# Table of isotopically pure lattice thermal conductivity at 300 K and mean nearest-neighbour distance for crystals that contain silicon

The table below lists the isotopically pure lattice thermal conductivity at 300 K and mean nearest-neighbour distance of 7 crystals that contain silicon, all calculated with PET-MAD-S 1.6 in UPET 0.3.1.

| crystal | structure | lattice thermal conductivity at 300 K, single isotopes (W/(m K)) | mean nearest-neighbour distance (Å) |
|---|---|---|---|
| SiO2 | P3_221 | 6.52 | 1.613 |
| Lu2Si2O7 | C2/m | 8.32 | 1.730 |
| Si3SnO8 | Cmmm | 23.56 | 1.802 |
| Si3Ge4Sn | R3m | 37.16 | 2.424 |
| Ge2SiN4 | R3m | 43.25 | 1.861 |
| HfSiC2 | P3m1 | 73.63 | 1.984 |
| GeSiC2 | P-4m2 | 338.21 | 1.917 |

The isotopically pure lattice thermal conductivity at 300 K ranges from 6.52 W/(m K) for SiO2 to 338.21 W/(m K) for GeSiC2. A higher isotopically pure lattice thermal conductivity at 300 K usually goes together with a larger mean nearest-neighbour distance in this table. A case that does not fit is that of GeSiC2 and Si3Ge4Sn. The isotopically pure lattice thermal conductivity at 300 K is 338.21 W/(m K) for GeSiC2 and 37.16 W/(m K) for Si3Ge4Sn, and the mean nearest-neighbour distance is 1.917 Å and 2.424 Å, so the crystal with the higher isotopically pure lattice thermal conductivity at 300 K here has the smaller mean nearest-neighbour distance. If the table is divided into the 3 crystals that contain germanium and the others, the mean isotopically pure lattice thermal conductivity at 300 K of the two groups is 139.54 W/(m K) and 28.01 W/(m K) respectively.